Chlorine-doped crystals: distance to the site's neighbours and substitution energy

The table below lists the distance to the site's neighbours and substitution energy of 12 chlorine-doped crystals, calculated with r2SCAN in VASP.

```
crystal      crystal structure                      defect  mean distance to neighbours (Å)  substitution energy (eV)
Cd3Hg3Se4S2               P3m1  Cl-doped, cell of 36 atoms                             2.93                    -0.206
Cd4Hg2Se5S                P3m1  Cl-doped, cell of 36 atoms                             2.91                    -0.069
Ga7Te10                    R32  Cl-doped, cell of 34 atoms                             2.86                    -0.052
Rh3Pb2S2                  R-3m  Cl-doped, cell of 28 atoms                             2.47                     0.410
Zr3TiC4                  Pm-3m  Cl-doped, cell of 32 atoms                             2.49                     0.445
Cd4TeSeS2                 Pmm2  Cl-doped, cell of 32 atoms                             2.80                     0.489
MgZnTe2                  P-4m2  Cl-doped, cell of 32 atoms                             2.83                     0.610
RuS2                      Pa-3  Cl-doped, cell of 24 atoms                             2.46                     1.260
Mg4Te3Se                 P-4m2  Cl-doped, cell of 32 atoms                             2.69                     1.490
Zn3SeS2                   P3m1  Cl-doped, cell of 24 atoms                             2.56                     1.598
YScO3                      R32  Cl-doped, cell of 30 atoms                             2.64                     4.472
Sr3Hf2TaO9              P4/mmm  Cl-doped, cell of 30 atoms                             2.44                     5.277
```

At 5.277 eV, the substitution energy of Cl-doped Sr3Hf2TaO9 is the highest listed, whereas that of Cl-doped Cd3Hg3Se4S2, at -0.206 eV, is the lowest. On the whole, the distance to the site's neighbours runs against the substitution energy. Where the substitution energy is higher, the distance to the site's neighbours is usually smaller.

Compare Cl-doped Mg4Te3Se with Cl-doped Rh3Pb2S2. The former has the higher substitution energy, 1.490 eV against 0.410 eV, but its distance to the site's neighbours is larger, 2.69 Å against 2.47 Å. Cl-doped YScO3 and Cl-doped RuS2 likewise run against the tendency, since Cl-doped YScO3 combines the higher substitution energy of the two, 4.472 eV versus 1.260 eV, with a distance to the site's neighbours of 2.64 Å that is larger than the 2.46 Å found for Cl-doped RuS2. The 3 crystals that contain cadmium have a mean substitution energy of 0.071 eV, while the remaining ones average 1.723 eV.

Defects here carry no charge, and their energies are taken relative to the pure elements with which atoms are exchanged.